Calculated volume per atom, formation energy and density of crystals of space group Pn-3m

We used GPAW 26.7.0 with PBE to calculate the volume per atom, formation energy and density of 9 crystals of space group Pn-3m. The table shows the values. The column for mean atomic mass is derived from the formula alone.

```
crystal  mean atomic mass (u)  volume per atom (Å³)  formation energy (eV/atom)  density (g/cm³)
Hg3Bi2                    204                36.023                       0.211             9.40
Zn3Bi2                    123                28.543                       0.250             7.15
Sn3Bi2                    155                39.077                       0.215             6.58
Ag2O                       77                18.576                      -0.089             6.91
Zr2HO3                     39                10.951                      -2.495             5.85
Cu2S                       53                20.551                      -0.093             4.29
Mg3Bi2                     98                31.981                      -0.111             5.10
KNa3O2                     23                16.907                      -1.077             2.29
Cd3Bi2                    151                34.714                       0.160             7.22
```

Of all entries, Hg3Bi2 has the highest density (9.40 g/cm³). KNa3O2 has the lowest (2.29 g/cm³). The mean atomic mass tends to be higher in crystals whose density is higher. Compare Zn3Bi2 and Sn3Bi2. The density is 7.15 g/cm³ for Zn3Bi2 and 6.58 g/cm³ for Sn3Bi2. The mean atomic mass of Zn3Bi2, 123 u, is nevertheless lower than that of Sn3Bi2, 155 u. The atoms of Sn3Bi2 are heavier than those of Zn3Bi2, yet Sn3Bi2 is less dense. The reason is the space they occupy. The volume per atom is 39.077 Å³ for Sn3Bi2 and 28.543 Å³ for Zn3Bi2. The 5 crystals that contain bismuth have a mean density of 7.09 g/cm³. The others have a mean of 4.83 g/cm³. The density increases steadily down the group (Zn3Bi2 7.15 g/cm³, Cd3Bi2 7.22 g/cm³, Hg3Bi2 9.40 g/cm³).